Surface energy and work function for films with (11-20) faces

This table holds surface energy and work function of 12 films with (11-20) faces. None of it is measured. I calculated everything with PBEsol in GPAW 26.7.0.

```
crystal,crystal structure,film,surface energy (J/m²),work function (eV)
GeSiC2(11-20),R3m,4.7 Å,1.96,5.03
Ag2PdSn(11-20),P3m1,4.6 Å,0.92,4.51
AlAu2Sn(11-20),P-6m2,6.1 Å,0.90,4.46
PbS(11-20),NiAs type,10.2 Å,0.46,4.27
RuMo(11-20),WC type,6.8 Å,3.03,4.22
GeBiTe2(11-20),R-3m,8.3 Å,0.35,4.20
MgAu2Sn2Pb(11-20),R3m,4.6 Å,0.75,4.01
NbSiGeC(11-20),P3m1,7.3 Å,1.08,3.88
TiNbCN(11-20),R3m,7.6 Å,3.22,3.57
CaMn2P2(11-20),P-3m1,5.6 Å,1.38,3.55
LiMg7(11-20),P-6m2,6.3 Å,0.79,3.34
NaCoO2(11-20),R-3m,7.2 Å,1.81,3.34
```

TiNbCN(11-20) has the highest surface energy in the table, 3.22 J/m². GeBiTe2(11-20) has the lowest, 0.35 J/m². I find no clear relation between the surface energy and the work function in this table. I split the table: 3 crystals contain carbon, with a mean surface energy of 2.09 J/m². The rest have a mean of 1.15 J/m².